The table below lists the change in volume per atom and maximum gap near the Fermi level of 13 point defects in crystals that contain carbon, calculated at the r2SCAN level with the unnamed plane-wave code.

| crystal | crystal structure | defect | change in volume (%) | max. gap near the Fermi level (eV) |
|---|---|---|---|---|
| SiC | P6_3mc | 25% N | −1.610 | 1.67 |
| C | diamond | 1.85% N | 0.356 | 3.35 |
| TiSiC2 | Cm | N-doped, cell of 40 atoms | −0.519 | 1.24 |
| Si3SnC4 | P-43m | Ga-doped, cell of 64 atoms | −0.800 | 2.00 |
| Sc4C3 | I-43d | As-doped, cell of 28 atoms | 4.841 | 0.46 |
| MgCN2 | R-3m | Ge-doped, cell of 64 atoms | 3.608 | 2.28 |
| CsAgC2 | P4_2/mmc | Si-doped, cell of 32 atoms | 0.342 | 1.85 |
| KCSN | Pbcm | O-doped, cell of 32 atoms | −0.042 | 1.81 |
| HfSiC2 | P3m1 | Ga-doped, cell of 72 atoms | 0.441 | 1.41 |
| Al6C3N2 | R-3m | Sn-doped, cell of 44 atoms | 1.325 | 0.34 |
| CdCN2 | R-3m | Ge-doped, cell of 64 atoms | 1.539 | 2.02 |
| CN | Pnnm | Se-doped, cell of 64 atoms | 3.535 | 1.58 |
| CaC2 | C2/m | Ge-doped, cell of 72 atoms | 1.319 | 1.38 |

Of the crystals listed, C with 1.85% N has the largest maximum gap near the Fermi level (3.35 eV) and Sn-doped Al6C3N2 the smallest (0.34 eV). The maximum gap near the Fermi level and the change in volume per atom do not appear to be related in any consistent way here.